Table of Fermi velocity, density of states near the Fermi level, degree of spin polarisation near the Fermi level and net spin moment per atom, crystals that contain gold

For 6 crystals that contain gold, Fermi velocity, density of states near the Fermi level, degree of spin polarisation near the Fermi level and net spin moment per atom were calculated with PBEsol, using Quantum ESPRESSO. The results are tabulated below.

```
crystal                mean Fermi velocity (×10⁵ m/s)  DOS within 0.2 eV of the Fermi level (states/eV per atom)  degree of spin polarisation (%)  net moment per atom (μB)
TiAu (WC type)                                    2.3                                                      1.101                             5.46                       0.3
CoAu2Sn (Heusler)                                 2.4                                                      1.256                            66.60                       0.4
CoAu3 (Cu3Au type)                                1.9                                                      1.584                            80.70                       0.4
FeNi2Au (R-3m)                                    3.7                                                      0.893                            64.36                       1.0
FeAuPt2 (P4/mmm)                                  3.0                                                      0.957                            67.10                       1.0
MnAuSi (half-Heusler)                             9.8                                                      0.202                            97.52                       1.3
```

At the top of the net spin moment per atom range is MnAuSi with 1.3 μB. At the bottom is TiAu with 0.3 μB. A higher Fermi velocity generally goes with a larger net spin moment per atom, though not in every case. An exception: TiAu has a higher Fermi velocity than CoAu3 (2.3 ×10⁵ m/s, 1.9 ×10⁵ m/s), while its net spin moment per atom of 0.3 μB is smaller than the 0.4 μB of CoAu3.